The following table gives calculated values for 17 crystals that contain niobium. The product of resistivity and mean free path and electron–phonon coupling constant were computed with r2SCAN, and all runs were performed with the unnamed plane-wave code.

```json
[
  {"crystal": "TiNbC2 (P4/mmm)", "resistivity × mean free path (×10⁻¹⁶ Ω m²)": 9.739, "electron–phonon coupling λ": 0.58},
  {"crystal": "NbNi2Rh (P4/mmm)", "resistivity × mean free path (×10⁻¹⁶ Ω m²)": 34.144, "electron–phonon coupling λ": 0.07},
  {"crystal": "Ta3NbSi2 (Fmm2)", "resistivity × mean free path (×10⁻¹⁶ Ω m²)": 19.184, "electron–phonon coupling λ": 0.37},
  {"crystal": "Nb2GaC (R3m)", "resistivity × mean free path (×10⁻¹⁶ Ω m²)": 13.021, "electron–phonon coupling λ": 0.43},
  {"crystal": "Nb3Pd (Cmmm)", "resistivity × mean free path (×10⁻¹⁶ Ω m²)": 7.970, "electron–phonon coupling λ": 0.61},
  {"crystal": "NbIr3 (Cu3Au type)", "resistivity × mean free path (×10⁻¹⁶ Ω m²)": 12.787, "electron–phonon coupling λ": 0.22},
  {"crystal": "TaNbC2 (R-3m)", "resistivity × mean free path (×10⁻¹⁶ Ω m²)": 8.135, "electron–phonon coupling λ": 0.95},
  {"crystal": "TiNbMo2 (Heusler)", "resistivity × mean free path (×10⁻¹⁶ Ω m²)": 5.197, "electron–phonon coupling λ": 0.77},
  {"crystal": "NbVN2 (P-6m2)", "resistivity × mean free path (×10⁻¹⁶ Ω m²)": 21.830, "electron–phonon coupling λ": 0.20},
  {"crystal": "NbC (NiAs type)", "resistivity × mean free path (×10⁻¹⁶ Ω m²)": 9.994, "electron–phonon coupling λ": 0.97},
  {"crystal": "Nb3AlCu2 (P4/mmm)", "resistivity × mean free path (×10⁻¹⁶ Ω m²)": 10.752, "electron–phonon coupling λ": 0.44},
  {"crystal": "TaNbRuW (F-43m)", "resistivity × mean free path (×10⁻¹⁶ Ω m²)": 20.889, "electron–phonon coupling λ": 0.21},
  {"crystal": "HfNbSi (Ima2)", "resistivity × mean free path (×10⁻¹⁶ Ω m²)": 14.375, "electron–phonon coupling λ": 0.38},
  {"crystal": "TiNbAl2 (I4/mmm)", "resistivity × mean free path (×10⁻¹⁶ Ω m²)": 11.476, "electron–phonon coupling λ": 0.44},
  {"crystal": "NbN (Cm)", "resistivity × mean free path (×10⁻¹⁶ Ω m²)": 24.336, "electron–phonon coupling λ": 0.55},
  {"crystal": "TaNb2MoC2 (P3m1)", "resistivity × mean free path (×10⁻¹⁶ Ω m²)": 16.359, "electron–phonon coupling λ": 0.36},
  {"crystal": "Nb2PtSi2 (Immm)", "resistivity × mean free path (×10⁻¹⁶ Ω m²)": 19.796, "electron–phonon coupling λ": 0.30}
]
```

The values of product of resistivity and mean free path are bounded by those of NbNi2Rh and TiNbMo2, at 34.144 ×10⁻¹⁶ Ω m² and 5.197 ×10⁻¹⁶ Ω m² respectively. Crystals with a larger product of resistivity and mean free path tend to have a smaller electron–phonon coupling constant, although the relation is not strict. The comparison of NbN with NbIr3 runs against this tendency. Although the product of resistivity and mean free path of NbN is larger, at 24.336 ×10⁻¹⁶ Ω m² compared with 12.787 ×10⁻¹⁶ Ω m², its electron–phonon coupling constant of 0.55 is larger than the 0.22 of NbIr3. A distinction can be drawn between the 3 crystals that contain titanium, with a mean product of resistivity and mean free path of 8.804 ×10⁻¹⁶ Ω m², and the rest, with 16.684 ×10⁻¹⁶ Ω m².